Table of formation energy and band gap for 12 crystals of space group P-1. The calculations were done in CP2K with PBEsol. The mean atomic mass is not a calculated result. It follows directly from the formula.

```
crystal,formation energy (eV/atom),band gap (eV),mean atomic mass (u)
NbMo3,-0.0787,0.0,95
Cr3Se4,-0.5224,0.0,67
Zn2PHSe5,-0.2146,1.4,62
Sr4Hf3NbO12,-3.3638,0.0,59
Sr4HfNb3O12,-3.0682,0.0,50
ScTaO4,-3.3302,3.4,48
BiSbAs2O10,-0.9085,1.0,46
TaVO5,-2.6098,1.7,45
HfTiGe2O8,-2.4675,1.7,42
BiSbP2O10,-1.5088,1.2,39
Zn2PHS5,-0.4258,2.1,36
Zn2PHO5,-1.7687,3.2,27
```

Where only one element changes down a group, the band gap goes down every time: Zn2PHO5 3.2 eV, Zn2PHS5 2.1 eV, Zn2PHSe5 1.4 eV. Roughly speaking, mean atomic mass runs against band gap: a larger band gap mostly goes with a lower mean atomic mass.

ScTaO4 and BiSbP2O10 don't fit this. The band gap of ScTaO4 is larger (3.4 eV vs. 1.2 eV), but its mean atomic mass of 48 u is higher than the 39 u of BiSbP2O10. On average, the band gap is 0.0 eV for the 3 crystals that contain niobium and 1.7 eV for the others.